# Computed minimum direct gap, volume per atom and formation energy across crystals that contain carbon

For 12 crystals that contain carbon we calculated the minimum direct gap, volume per atom and formation energy with LDA in CP2K 2026.2, and the results are in the table below. The mean atomic mass is not a calculated result. It follows directly from the formula.

| crystal | structure | minimum direct gap (eV) | volume per atom (Å³) | mean atomic mass (u) | formation energy (eV/atom) |
|---|---|---|---|---|---|
| SiC3 | P-4m2 | 1.869 | 7.75 | 16.0 | 0.41 |
| ZnCdC2O6 | R-3 | 4.111 | 10.04 | 29.8 | -1.61 |
| SiC | wurtzite | 3.986 | 10.08 | 20.0 | -0.25 |
| Si3GeC4 | P3m1 | 3.376 | 10.41 | 25.6 | -0.09 |
| Si3SnC4 | P3m1 | 2.787 | 11.32 | 31.4 | 0.14 |
| Si3PbC4 | P3m1 | 2.443 | 11.66 | 42.4 | 0.34 |
| Ti2CO2 | I-4m2 | 0.701 | 11.88 | 27.9 | -1.94 |
| SiPbC2 | P3m1 | 1.740 | 13.36 | 64.8 | 0.81 |
| ZrSi5Ge2C4 | R3 | 0.901 | 13.55 | 35.4 | 0.06 |
| YInCO | P6_3mc | 1.255 | 14.99 | 57.9 | -1.25 |
| KCdCClO3 | P-6m2 | 1.392 | 15.65 | 35.3 | -1.66 |
| SnPbSeC | P3m1 | 0.450 | 24.22 | 104.2 | 0.60 |

In terms of minimum direct gap, SnPbSeC sits at the low end with 0.450 eV and ZnCdC2O6 at the high end with 4.111 eV. On the whole, the minimum direct gap and the volume per atom move in opposite directions: a larger minimum direct gap tends to come with a smaller volume per atom.

Si3GeC4 and SiC3 do not follow this. The minimum direct gap of Si3GeC4 is larger (3.376 eV versus 1.869 eV), but its volume per atom of 10.41 Å³ is larger than the 7.75 Å³ of SiC3. KCdCClO3 and Ti2CO2 also go against the trend: the minimum direct gap of KCdCClO3 is larger (1.392 eV against 0.701 eV), yet its volume per atom is larger (15.65 Å³ against 11.88 Å³). Replacing one element by the next one down its group lowers the minimum direct gap each time (Si3GeC4 3.376 eV, Si3SnC4 2.787 eV, Si3PbC4 2.443 eV).